Sheets that contain tellurium, calculated energy above the bulk, density of states near the Fermi level and mean nearest-neighbour distance

Values of energy above the bulk, density of states near the Fermi level and mean nearest-neighbour distance for 7 sheets that contain tellurium follow. They were calculated with r2SCAN+D3(BJ) in the unnamed code.

<table>
<tr><th>crystal</th><th>form</th><th>energy above the bulk (J/m²)</th><th>DOS within 0.2 eV of the Fermi level (states/eV per atom)</th><th>mean nearest-neighbour distance (Å)</th></tr>
<tr><td>TaTeS</td><td>2 layers</td><td>0.475</td><td>0.90</td><td>2.58</td></tr>
<tr><td>CuTe</td><td>single layer</td><td>0.421</td><td>0.33</td><td>2.59</td></tr>
<tr><td>Hf2Te3S</td><td>3 layers</td><td>0.287</td><td>0.13</td><td>2.70</td></tr>
<tr><td>ZrHfTe2Se2</td><td>2 layers</td><td>0.353</td><td>0.09</td><td>2.74</td></tr>
<tr><td>Zr2Te3Se</td><td>3 layers</td><td>0.376</td><td>0.14</td><td>2.81</td></tr>
<tr><td>Zr2TiTe6</td><td>single layer</td><td>0.389</td><td>0.30</td><td>2.84</td></tr>
<tr><td>Ta5Te2</td><td>single layer</td><td>0.678</td><td>0.60</td><td>2.87</td></tr>
</table>

TaTeS has the highest density of states near the Fermi level (0.90 states/eV per atom), ZrHfTe2Se2 the lowest density of states near the Fermi level (0.09 states/eV per atom). Crystals with a higher density of states near the Fermi level mostly have a higher energy above the bulk. The trend does not hold for TaTeS and Ta5Te2. TaTeS has the higher density of states near the Fermi level, 0.90 states/eV per atom against 0.60 states/eV per atom, but its energy above the bulk is lower, 0.475 J/m² against 0.678 J/m². The mean density of states near the Fermi level is 0.18 states/eV per atom among the 3 crystals that contain zirconium and 0.49 states/eV per atom among the others.